For 12 films that contain bismuth, this entry gives surface energy and mean nearest-neighbour distance as obtained from PET-MAD-S 1.6 calculations in UPET.

```
crystal         crystal structure    film  surface energy (J/m²)  mean nearest-neighbour distance (Å)
BaSrBi(010)                  Imm2   8.0 Å                  0.516                                3.498
LaBi(110)               rock salt  14.1 Å                  0.949                                3.249
LaBi2(110)                   Cmce   6.9 Å                  0.661                                3.226
Na3Bi(110)                  Fm-3m  16.1 Å                  0.357                                3.182
LiBi(110)                  P4/mmm  21.3 Å                  0.369                                3.126
BiSb(010)                  P2_1/m   4.5 Å                  0.267                                2.925
PtBi2(100)                 I4/mmm   5.1 Å                  0.612                                2.849
PdBi(11-20)             NiAs type   4.3 Å                  0.636                                2.694
AlWBi(100)                   I4mm   8.8 Å                  1.464                                2.678
Li2LuBiS4(010)               C2/m   3.8 Å                  0.505                                2.408
LiBiO3(11-20)                R-3c  10.9 Å                  1.196                                1.945
BiVO4(110)               I4_1/amd  10.3 Å                  0.567                                1.799
```

In this set, the surface energy does not follow the mean nearest-neighbour distance in any recognizable way. Similar mean nearest-neighbour distance does not imply similar surface energy: PdBi(11-20) (2.694 Å, 0.636 J/m²) and AlWBi(100) (2.678 Å, 1.464 J/m²) show this. Between BiSb(010), at 0.267 J/m², and AlWBi(100), at 1.464 J/m², lie all other surface energies of the table.